# Calculated lattice parameter a and density for crystals of space group P-43m

Each row of the table is one of 9 crystals of space group P-43m. The columns hold lattice parameter a and density, and these were computed in VASP 6.6.1 with r2SCAN+D3(BJ).

```json
[
  {"crystal": "In4Sb3P", "a (Å)": 6.36, "density (g/cm³)": 5.523},
  {"crystal": "Al4Sb3P", "a (Å)": 5.97, "density (g/cm³)": 3.929},
  {"crystal": "Ga4Sb3P", "a (Å)": 5.93, "density (g/cm³)": 5.375},
  {"crystal": "Ga4SbAs3", "a (Å)": 5.76, "density (g/cm³)": 5.433},
  {"crystal": "PbBr4", "a (Å)": 5.65, "density (g/cm³)": 4.842},
  {"crystal": "GeBr4", "a (Å)": 5.63, "density (g/cm³)": 3.647},
  {"crystal": "SiBr4", "a (Å)": 5.61, "density (g/cm³)": 3.263},
  {"crystal": "SnCl4", "a (Å)": 5.31, "density (g/cm³)": 2.888},
  {"crystal": "BeCu3S4", "a (Å)": 5.06, "density (g/cm³)": 4.198}
]
```

The highest density in this set belongs to In4Sb3P, and the lowest density belongs to SnCl4. Their values are 5.523 g/cm³ and 2.888 g/cm³. Sorting the rows by lattice parameter a reveals a pattern. Crystals whose lattice parameter a is larger tend to have a density that is higher, though not in every case. The tendency does not hold everywhere. Take Al4Sb3P and Ga4SbAs3. The lattice parameter a of Al4Sb3P is 5.97 Å and that of Ga4SbAs3 is 5.76 Å, so Al4Sb3P has the larger lattice parameter a. Even so, the density of Al4Sb3P is lower than that of Ga4SbAs3, 3.929 g/cm³ compared with 5.433 g/cm³. Of the crystals in the table, 4 contain antimony. These have a mean density of 5.065 g/cm³. The other crystals have a mean of 3.768 g/cm³. Compare Al4Sb3P with Ga4Sb3P. With a lattice parameter a of 5.97 Å and 5.93 Å, the two are close. With a density of 3.929 g/cm³ and 5.375 g/cm³, they are not.